Density, band gap and volume per atom across crystals that contain hydrogen

The table below has 8 crystals that contain hydrogen in it. The columns are density, band gap and volume per atom. None of it is measured. It all comes from rev-vdW-DF2 runs in Quantum ESPRESSO.

| crystal | structure | density (g/cm³) | band gap (eV) | volume per atom (Å³) |
|---|---|---|---|---|
| Mg2H2O3 | P-3m1 | 2.722 | 3.87 | 8.595 |
| AlH2N | P3m1 | 1.817 | 4.48 | 9.823 |
| GaH2N | P3m1 | 3.416 | 3.23 | 10.420 |
| Cd3H4O5 | P-3m1 | 5.363 | 0.79 | 10.871 |
| InH2N | P3m1 | 4.134 | 1.73 | 13.138 |
| BaGeH4 | P4/nmm | 4.450 | 0.00 | 13.308 |
| H2S | P4_2nm | 1.305 | 4.31 | 14.451 |
| SiH | P-3m1 | 1.482 | 1.98 | 16.297 |

The band gap runs from 0.00 eV for BaGeH4 up to 4.48 eV for AlH2N. The density and the band gap mostly pull in opposite directions. The crystals with the higher density tend to have the smaller band gap. The trend isn't perfect. Compare Mg2H2O3 with SiH. Density: 2.722 g/cm³ and 1.482 g/cm³. Band gap: 3.87 eV and 1.98 eV. So Mg2H2O3 has the higher density, but its band gap is larger.